The following 10 crystals that contain caesium are listed with their band gap and effective hole mass, as calculated in PySCF with LDA. The calculations use structures relaxed earlier with PBE. The mean atomic mass is not a calculated result. It follows from the formula.

| crystal | band gap (eV) | hole mass (mₑ) | mean atomic mass (u) |
|---|---|---|---|
| CsK3Se6 (Cm) | 0.567 | 1.7 | 72 |
| CsKSe3 (Cmc2_1) | 0.617 | 2.2 | 82 |
| Cs3La3Si2Cl4 (Cc) | 0.583 | 1.9 | 84 |
| Cs3KSe6 (Cm) | 0.506 | 1.9 | 91 |
| CsPbBrCl2 (P4/mmm) | 1.685 | 0.2 | 98 |
| Cs3La3Si2Br4 (Cc) | 0.524 | 1.6 | 99 |
| CsPbBr2Cl (P4/mmm) | 1.696 | 0.2 | 107 |
| Cs2TeSe2 (Cmc2_1) | 0.659 | 1.3 | 110 |
| Cs2K2Ag2BiSb (Pm) | 0.823 | 1.3 | 111 |
| Cs4Ag2BiSb (Amm2) | 0.814 | 1.4 | 135 |

The 3 crystals that contain bromine have a mean effective hole mass of 0.7 mₑ, the others one of 1.7 mₑ. In most cases, the larger the band gap, the smaller the effective hole mass. Against the tendency: band gap 0.617 eV for CsKSe3 and 0.524 eV for Cs3La3Si2Br4, effective hole mass 2.2 mₑ and 1.6 mₑ. The effective hole mass of CsKSe3 is thus larger despite its larger band gap.